## Transverse speed of sound and volume per atom in a set of crystals of space group P-4m2

We consider 7 crystals of space group P-4m2. Their transverse speed of sound and volume per atom were calculated with UPET at the PET-OMat-S+D3(BJ) level and are listed below.

| crystal | transverse speed of sound (km/s) | volume per atom (Å³) |
|---|---|---|
| GaAlAs2 | 2.98 | 22.858 |
| AlInP2 | 3.14 | 22.693 |
| ZrTiCo2Bi2 | 2.61 | 18.555 |
| ZrTiCo2Sb2 | 3.21 | 17.356 |
| ZrTiCo2As2 | 3.53 | 15.110 |
| ZrTiCo2P2 | 4.07 | 13.974 |
| Ga3InN4 | 3.76 | 12.489 |

The largest volume per atom is found for GaAlAs2 and the smallest for Ga3InN4. In general, a higher transverse speed of sound goes together with a smaller volume per atom. An exception is GaAlAs2. Its transverse speed of sound of 2.98 km/s exceeds the 2.61 km/s of ZrTiCo2Bi2, but its volume per atom, 22.858 Å³, is larger than that of ZrTiCo2Bi2, 18.555 Å³. Consider the series ZrTiCo2P2 13.974 Å³, ZrTiCo2As2 15.110 Å³, ZrTiCo2Sb2 17.356 Å³, ZrTiCo2Bi2 18.555 Å³. Only one element differs from step to step, each time the next one down its group, and the volume per atom becomes larger at each step.